Table of lattice parameter a and bulk modulus, crystals of space group Pmm2 that contain sulfur

Scope: 9 crystals of space group Pmm2 that contain sulfur. Quantities: lattice parameter a and bulk modulus. All were calculated with LDA in CP2K.

| crystal | a (Å) | bulk modulus (GPa) |
|---|---|---|
| HgPb3Te3S | 4.4223 | 40.6 |
| Mg2Cd2Te2SeS | 4.3764 | 47.1 |
| Cd4Te2SeS | 4.3809 | 51.8 |
| SnPbSeS | 4.1297 | 52.2 |
| CdHgTeS | 4.3447 | 53.9 |
| Zn3HgTe3S | 4.2372 | 57.7 |
| CdHgSeS | 4.2026 | 60.4 |
| ZnCdSeS | 3.9702 | 68.5 |
| InCuSeS | 3.9586 | 75.2 |

Sorting by bulk modulus roughly reverses the order by lattice parameter a. A higher bulk modulus mostly means a smaller lattice parameter a. The trend fails for Zn3HgTe3S and SnPbSeS. Of the two, Zn3HgTe3S has the higher bulk modulus, at 57.7 GPa against 52.2 GPa. Yet its lattice parameter a of 4.2372 Å is larger than the 4.1297 Å of SnPbSeS. Grouped by whether they contain tellurium: mean lattice parameter a is 4.3523 Å for the 5 that do and 4.0653 Å for those that do not.

Not every crystal here is known to be possible to make. Some exist only on paper. Calculations of this kind do not settle that.